# Calculated defect formation energy and maximum gap near the Fermi level of arsenic vacancies in crystals that contain phosphorus

Listed are 10 arsenic vacancies in crystals that contain phosphorus with their defect formation energy and maximum gap near the Fermi level, each calculated with PBEsol in Quantum ESPRESSO.

| crystal | crystal structure | defect | defect formation energy (eV) | max. gap near the Fermi level (eV) |
|---|---|---|---|---|
| AlIn6As5P2 | Cm | As vacancy (site 4 of 5), cell of 27 atoms | 2.3 | 0.303 |
| Ga2AsP | P3m1 | As vacancy, cell of 35 atoms | 2.6 | 0.222 |
| Ga3AsP2 | P-4m2 | As vacancy, cell of 23 atoms | 2.9 | 0.270 |
| AlInAsP | Pmm2 | As vacancy, cell of 31 atoms | 2.9 | 0.305 |
| AlGa2AsP2 | P3m1 | As vacancy, cell of 23 atoms | 3.0 | 0.313 |
| Mg3AsP | Pmm2 | As vacancy, cell of 29 atoms | 3.1 | 0.415 |
| Ga4As3P | P-43m | As vacancy, cell of 31 atoms | 3.2 | 0.382 |
| AlGa3AsP3 | R3m | As vacancy, cell of 31 atoms | 3.4 | 0.419 |
| Al2AsP | R3m | As vacancy, cell of 27 atoms | 3.8 | 1.255 |
| Al3GaAs2P2 | Pm | As vacancy (next to 4 Al), cell of 31 atoms | 3.9 | 0.379 |

Crystals with a higher defect formation energy tend to have a larger maximum gap near the Fermi level as well. An exception is the As vacancy in Al3GaAs2P2: its defect formation energy is higher than that of the As vacancy in Mg3AsP (3.9 eV against 3.1 eV), yet its maximum gap near the Fermi level is smaller (0.379 eV against 0.415 eV). In the table, the largest maximum gap near the Fermi level belongs to the As vacancy in Al2AsP (1.255 eV) and the smallest maximum gap near the Fermi level to the As vacancy in Ga2AsP (0.222 eV).